**Crystals of four elements, calculated effective hole mass and band gap**

Using VASP with TASK, we computed the effective hole mass and band gap of 7 crystals of four elements. The table gives the values. The structures used here had been relaxed beforehand with r2SCAN. The mean atomic mass needed no calculation beyond the formula.

| crystal | mean atomic mass (u) | hole mass (mₑ) | band gap (eV) |
|---|---|---|---|
| SrGaBO4 (Pnma) | 33.16 | 1.969 | 5.9 |
| Mg2AlAgTe4 (I-42m) | 86.73 | 0.710 | 3.3 |
| YV2GaO8 (I-4) | 32.38 | 1.943 | 2.7 |
| MgCdSi2P4 (I-4) | 39.60 | 0.397 | 2.2 |
| AlGa4In3N8 (Pm) | 47.65 | 0.501 | 1.7 |
| ZnAlSbS (R3m) | 61.55 | 0.263 | 1.0 |
| AlGa3Sb3P (R3m) | 79.05 | 0.152 | 0.8 |

The largest effective hole mass in the table was found for SrGaBO4, at 1.969 mₑ. The smallest effective hole mass was that of AlGa3Sb3P, at 0.152 mₑ. As a tendency, a larger effective hole mass went with a larger band gap in this table. An exception to this was found in YV2GaO8 compared with Mg2AlAgTe4: 1.943 mₑ against 0.710 mₑ for the effective hole mass, which is larger for YV2GaO8, but 2.7 eV against 3.3 eV for the band gap, which is smaller for YV2GaO8.